**Calculated volume per atom and band gap of crystals that contain calcium**

Listed below are the volume per atom and band gap of 13 crystals that contain calcium. The numbers come from calculations with vdW-DF-cx as the method and SIESTA 5.4.2 as the code.

| crystal | volume per atom (Å³) | band gap (eV) |
|---|---|---|
| CaMgF4 (P4/mmm) | 12.0 | 6.32 |
| CaCdF4 (P4/mmm) | 13.2 | 4.25 |
| CaH2O2 (P-3m1) | 10.6 | 4.25 |
| Ca2HfSnO6 (C2/m) | 12.9 | 3.64 |
| Ca2MgS3 (Cc) | 28.1 | 3.59 |
| Ca2SeS (P4/mmm) | 24.3 | 2.24 |
| SrCaNF (R3m) | 17.0 | 1.88 |
| Ca2ScTaO6 (P4/mmm) | 12.8 | 1.79 |
| Ca2LuTaO6 (P4/mmm) | 13.7 | 0.45 |
| CaNi2 (cubic Laves) | 14.7 | 0.00 |
| CaLi4HgSn2 (R-3m) | 20.3 | 0.00 |
| CaPbPI (Pmm2) | 40.2 | 0.00 |
| CaPb3 (Cu3Au type) | 29.5 | 0.00 |

The volume per atom and the band gap move mostly in opposite directions: a larger volume per atom usually goes with a smaller band gap. The tendency does not hold for Ca2MgS3 compared with Ca2LuTaO6. With 28.1 Å³ its volume per atom is larger than the 13.7 Å³ of Ca2LuTaO6, while its band gap of 3.59 eV is larger than 0.45 eV. For the 4 crystals that contain oxygen, the volume per atom averages 12.5 Å³. The others average 22.1 Å³.